The table below lists the maximum gap near the Fermi level and maximum atomic spin moment of 8 point defects in crystals that contain silicon. All values were calculated with PBE in CP2K 2026.2. A separate relaxation with r2SCAN supplied the crystal structures.

```
crystal    crystal structure                                      defect  max. gap near the Fermi level (eV)  max. spin moment of an atom (μB)
Si3N4                  I-43d                Si vacancy, cell of 27 atoms                                3.11                             0.736
SiGe3O8                   C2                  Sb-doped, cell of 24 atoms                                1.83                             0.475
Ge2SiN4                I-42d                Ge vacancy, cell of 27 atoms                                1.55                             0.788
SiO2                P4_12_12                Si vacancy, cell of 23 atoms                                4.33                             0.939
Si2GeN4                 Imma                Ge vacancy, cell of 55 atoms                                1.16                             0.709
Mg4SiGeO8               P3m1  Mg vacancy (site 1 of 2), cell of 27 atoms                                3.77                             0.428
TiSiO4                  C2/m                Ti vacancy, cell of 35 atoms                                2.42                             0.000
Mg2SiSnO6                 R3                  Al-doped, cell of 40 atoms                                3.67                             0.071
```

Sorting the crystals by maximum atomic spin moment leaves their maximum gaps near the Fermi level without a recognizable pattern. Of all crystals in the table, the Si vacancy in SiO2 has the largest maximum atomic spin moment, at 0.939 μB. The smallest maximum atomic spin moment belongs to the Ti vacancy in TiSiO4, at 0.000 μB. The 5 crystals that contain oxygen have a mean maximum atomic spin moment of 0.383 μB. The others average 0.744 μB.